**Calculated mean nearest-neighbour distance, shear modulus and Poisson's ratio of crystals of space group Cmcm**

For 12 crystals of space group Cmcm, we calculated the mean nearest-neighbour distance, shear modulus and Poisson's ratio with PET-MAD-S 1.6, using UPET 0.3.1. The results are collected in the table below.

| crystal | mean nearest-neighbour distance (Å) | shear modulus (GPa) | Poisson's ratio |
|---|---|---|---|
| Cs2LiBi | 3.355 | 6.03 | 0.2515 |
| K4SbP2 | 3.024 | 11.82 | 0.2573 |
| CsSrCl3 | 3.012 | 8.76 | 0.2999 |
| TlCl | 2.993 | 7.04 | 0.3296 |
| CsLaZnTe3 | 2.967 | 8.14 | 0.2921 |
| Na2AgSb | 2.941 | 15.34 | 0.2388 |
| GaSb | 2.759 | 22.52 | 0.2457 |
| Hf3AlC | 2.391 | 87.71 | 0.2170 |
| Cd2SnF6 | 2.367 | 27.36 | 0.3720 |
| Si | 2.350 | 48.93 | 0.2411 |
| TaSbO5 | 1.889 | 83.43 | 0.3196 |
| LiAgPdH2 | 1.843 | 21.23 | 0.3503 |

In most cases, the crystal with the larger mean nearest-neighbour distance has the lower shear modulus. Compare Hf3AlC and LiAgPdH2: Hf3AlC has a larger mean nearest-neighbour distance, 2.391 Å against 1.843 Å, and still its shear modulus of 87.71 GPa is higher than the 21.23 GPa of LiAgPdH2. K4SbP2 and TlCl are another exception. K4SbP2 has the larger mean nearest-neighbour distance (3.024 Å against 2.993 Å), yet its shear modulus is higher than that of TlCl (11.82 GPa against 7.04 GPa). Compare Hf3AlC (mean nearest-neighbour distance 2.391 Å, shear modulus 87.71 GPa) with Cd2SnF6 (mean nearest-neighbour distance 2.367 Å, shear modulus 27.36 GPa): close in the first, clearly apart in the second. Cs2LiBi has the largest mean nearest-neighbour distance in the table, 3.355 Å, and LiAgPdH2 the smallest, 1.843 Å.